Below are the volume per atom, elastic constant C13 and elastic constant C11 for 6 crystals of space group P-62m that contain arsenic. I obtained every value from PET-OMAD-S calculations run in UPET.

```
crystal    volume per atom (Å³)  C13 (GPa)  C11 (GPa)
Hf3Cu4As2                 15.10     124.68        201
Re3As2S3                  15.75      96.24        327
Hf3As2S3                  19.84      33.05        230
CaLiAs                    20.30      25.91         83
CaHgAs                    23.32      34.62         66
SrAs                      29.90      26.88         70
```

Among these results, Hf3Cu4As2 has the smallest volume per atom (15.10 Å³) and SrAs the largest volume per atom (29.90 Å³). On the whole, a lower elastic constant C11 is mostly found in the crystals whose volume per atom is larger. The trend does not hold for Re3As2S3 and Hf3Cu4As2. Although the volume per atom of Re3As2S3 is larger (15.75 Å³ compared with 15.10 Å³), its elastic constant C11 of 327 GPa is higher than the 201 GPa of Hf3Cu4As2.